# Films with (100) faces and their calculated surface energy and mean nearest-neighbour distance

Calculations with PET-OMAD-S in UPET 0.3.1 provide the surface energy and mean nearest-neighbour distance of the 11 films with (100) faces compiled below.

| crystal | crystal structure | film | surface energy (J/m²) | mean nearest-neighbour distance (Å) |
|---|---|---|---|---|
| Cu6Pt(100) | C2/m | 4.3 Å | 1.780 | 2.4586 |
| TaNbN2(100) | Imm2 | 4.4 Å | 2.972 | 2.0782 |
| Ti5NbN6(100) | C2/m | 4.5 Å | 2.953 | 2.0579 |
| Te(100) | Cmmm | 11.3 Å | 0.321 | 3.0376 |
| ZrHf5N6(100) | C2/m | 4.8 Å | 2.966 | 2.1981 |
| Cd2SeS(100) | Pmn2_1 | 6.2 Å | 0.358 | 2.5021 |
| WSiGe(100) | C2/m | 12.0 Å | 1.988 | 2.5943 |
| Ga2In3P5(100) | I-4m2 | 4.1 Å | 0.626 | 2.3925 |
| TiSi(100) | Pnma | 16.3 Å | 2.491 | 2.4565 |
| BaPd2As2(100) | I4/mmm | 6.8 Å | 0.716 | 2.6530 |
| PdPtSi2(100) | Pmn2_1 | 3.5 Å | 1.429 | 2.3909 |

The mean nearest-neighbour distance ranges from 2.0579 Å for Ti5NbN6(100) to 3.0376 Å for Te(100). Crystals with a higher surface energy tend to have a smaller mean nearest-neighbour distance. Comparing WSiGe(100) with Ga2In3P5(100) gives a counterexample. The surface energy of WSiGe(100) (1.988 J/m²) exceeds that of Ga2In3P5(100) (0.626 J/m²), while the mean nearest-neighbour distance of WSiGe(100) (2.5943 Å) is larger than that of Ga2In3P5(100) (2.3925 Å). Another exception is found in TiSi(100) relative to PdPtSi2(100): the surface energy is higher for TiSi(100) (2.491 J/m² versus 1.429 J/m²), whereas the mean nearest-neighbour distance is larger for TiSi(100) (2.4565 Å versus 2.3909 Å).